Listed below are the density and mean nearest-neighbour distance of 10 elemental crystals. The values were calculated with Quantum ESPRESSO at the PBE+D2 level.

| crystal | structure | density (g/cm³) | mean nearest-neighbour distance (Å) |
|---|---|---|---|
| C | R-3m | 2.3 | 1.4218 |
| Si | Cmcm | 2.2 | 2.3339 |
| Si | diamond | 2.4 | 2.3429 |
| Ge | diamond | 5.4 | 2.4407 |
| Se | C2/m | 5.9 | 2.6635 |
| Sn | diamond | 5.8 | 2.8121 |
| Te | P3_121 | 6.6 | 2.9136 |
| Ag | hcp | 10.2 | 2.9198 |
| Sn | I4_1/amd | 7.3 | 3.0012 |
| Sn | fcc | 6.7 | 3.4679 |

As a general tendency, crystals whose mean nearest-neighbour distance is larger also have a higher density. This tendency is not followed by Sn (fcc) and Ag. Although the mean nearest-neighbour distance of Sn (fcc) is larger (3.4679 Å against 2.9198 Å), its density of 6.7 g/cm³ is lower than the 10.2 g/cm³ of Ag.